We report the refractive index and band gap of 9 crystals that contain oxygen. All values were obtained from PBEsol+U calculations performed with VASP. Prior to these calculations, all structures had been relaxed using r2SCAN.

```
crystal           structure  long-wavelength refractive index  band gap (eV)
SrZn2O3                Immm                             2.098            1.8
BaTiO3                 P4mm                             2.387            2.2
SrTiO3     cubic perovskite                             2.373            2.3
Ba2HfTiO6             Fm-3m                             2.314            2.7
BaTiO3                 Amm2                             2.333            2.7
Ba2TiSnO6             Fm-3m                             2.261            2.9
VGa3O7                  R3m                             2.032            3.6
Na4WMoO8              F-43m                             1.702            4.8
Na2WO4               spinel                             1.691            5.0
```

The data indicate an inverse tendency: where the band gap is larger, the refractive index is mostly lower. This tendency is not without exceptions. Although BaTiO3 (Amm2) has the larger band gap (2.7 eV against 1.8 eV for SrZn2O3), its refractive index of 2.333 is higher than that of SrZn2O3, 2.098. Separating the 5 crystals that contain titanium from the rest gives mean refractive index values of 2.334 and 1.881, respectively. The refractive index ranges from 1.691 for Na2WO4 to 2.387 for BaTiO3 (P4mm).